Using TASK in GPAW, I worked out the effective electron mass and band gap for 9 crystals that contain tin, and these calculated values make up the table below. The crystal structures had already been relaxed with rev-vdW-DF2 before these calculations were done. Whether each of these crystals can be made is not something this type of calculation can show, and some of them exist only on paper.

```
crystal              electron mass (mₑ)  band gap (eV)
GeSnO2 (Cmc2_1)                   0.456           2.47
Zn5Sn3TeSe7 (Pm)                  0.561           2.31
SrSnO2 (P4mm)                     0.598           1.65
Sn2SbS2Br3 (Cmc2_1)               0.425           1.59
MgSnS2 (P4mm)                     0.299           1.56
BaSnO2 (P4mm)                     0.429           1.35
Ge5Sn3TeSe7 (Pm)                  0.239           1.11
Ge2Sn2TeSe3 (Pm)                  0.213           0.99
Sn4TeSeS2 (Pmm2)                  0.225           0.66
```

There is a general tendency for the effective electron mass to be larger where the band gap is larger. GeSnO2 and SrSnO2 are a case where the tendency fails, since GeSnO2 has the larger band gap (2.47 eV compared with 1.65 eV) but an effective electron mass that is smaller (0.456 mₑ compared with 0.598 mₑ). The band gap is largest for GeSnO2, at 2.47 eV, and smallest for Sn4TeSeS2, at 0.66 eV.